# Table of crystals of space group C2/m that contain nitrogen with their density, mean nearest-neighbour distance and formation energy

The table below lists the density, mean nearest-neighbour distance and formation energy of 10 crystals of space group C2/m that contain nitrogen, all calculated with r2SCAN in the unnamed code.

| crystal | density (g/cm³) | mean nearest-neighbour distance (Å) | formation energy (eV/atom) |
|---|---|---|---|
| Hf2Ru5N7 | 11.1 | 2.114 | -0.190 |
| TaCo2N3 | 10.5 | 2.046 | -0.220 |
| YGa6InN8 | 7.2 | 2.069 | -0.264 |
| V3CN2 | 6.1 | 2.024 | -0.975 |
| Nb3CN2 | 8.1 | 2.187 | -1.014 |
| Y2AlN3 | 5.3 | 2.174 | -1.477 |
| Sc4AlInN6 | 5.1 | 2.184 | -1.616 |
| Sc3GaN4 | 4.9 | 2.168 | -1.645 |
| Ti3CN2 | 5.3 | 2.116 | -1.683 |
| Sc4Al3N7 | 4.2 | 2.058 | -1.782 |

Crystals with a higher density mostly have a higher formation energy as well, though not in every case. One exception is Ti3CN2 compared with Sc4AlInN6: the density of Ti3CN2 is higher (5.3 g/cm³ against 5.1 g/cm³), but its formation energy is lower, at -1.683 eV/atom against -1.616 eV/atom.

The 3 crystals that contain scandium have a mean formation energy of -1.681 eV/atom. The rest come to -0.832 eV/atom. Hf2Ru5N7 has the highest formation energy in the table (-0.190 eV/atom), and Sc4Al3N7 has the lowest formation energy (-1.782 eV/atom).